For 12 crystals of space group P3m1, we calculated the densities of states near the Fermi level with r2SCAN+rVV10, using VASP. The results are collected in the following table. For the geometry, we used structures that had already been relaxed with PBE+D3(BJ). The mean atomic mass is taken from the formula of each crystal rather than from the calculations.

```
crystal,mean atomic mass (u),DOS within 0.2 eV of the Fermi level (states/eV per atom)
PtReSeS3,92.7,0.72
LiGaSb2Se5,79.4,0.21
In3Ag7,110.0,0.32
TiWSe3S,83.4,0.14
NbReSe3S,91.3,0.70
ReMoTe2S2,100.2,0.45
NbPtTe2Se2,116.9,0.55
NbSbBr,98.2,0.62
TaSbF,107.2,0.35
AlB3AsN3,22.0,0.11
AgSbI2Cl2,92.4,0.50
HfTeSe,128.4,0.14
```

The density of states near the Fermi level is highest for PtReSeS3 (0.72 states/eV per atom) and lowest for AlB3AsN3 (0.11 states/eV per atom). The density of states near the Fermi level does not follow the mean atomic mass in any clear way in this set.